Crystals that contain strontium: effective electron mass, density and band gap

The effective electron mass, density and band gap of 10 crystals that contain strontium were calculated with PBE. The program was VASP. The results are in the table.

```
crystal               electron mass (mₑ)  density (g/cm³)  band gap (eV)
SrCaHf2O4F4 (Pm)                     1.8            6.634            4.6
SrSiGe2S5 (Cm)                       1.5            3.395            0.9
BaSrCa2N2Cl2 (R3m)                   0.8            3.724            1.5
Ba2SrTi3O9 (Amm2)                    0.8            5.529            2.2
SrZrO3 (Imma)                        0.6            5.302            3.6
Na2Sr6BiSbO12 (R-3)                  0.6            5.350            2.0
Sr3AlAs3 (Cmce)                      0.5            4.171            1.0
BaSrCaMgSi2O8 (P3m1)                 0.4            4.256            4.7
Sr2SI2 (Ibam)                        0.3            3.751            3.1
K5Sr2P3 (Fmmm)                       0.2            2.239            0.4
```

Of all the crystals, BaSrCaMgSi2O8 has the largest band gap. It is 4.7 eV. At the other end stands K5Sr2P3, with 0.4 eV. Crystals with a larger band gap mostly have a higher density as well. The trend has exceptions. One is BaSrCaMgSi2O8. Its band gap is 4.7 eV, above the 2.2 eV of Ba2SrTi3O9. But its density, 4.256 g/cm³, is lower than the 5.529 g/cm³ of Ba2SrTi3O9. Take the 5 crystals that contain oxygen. Their band gap is 3.4 eV on average. The remaining crystals average 1.4 eV.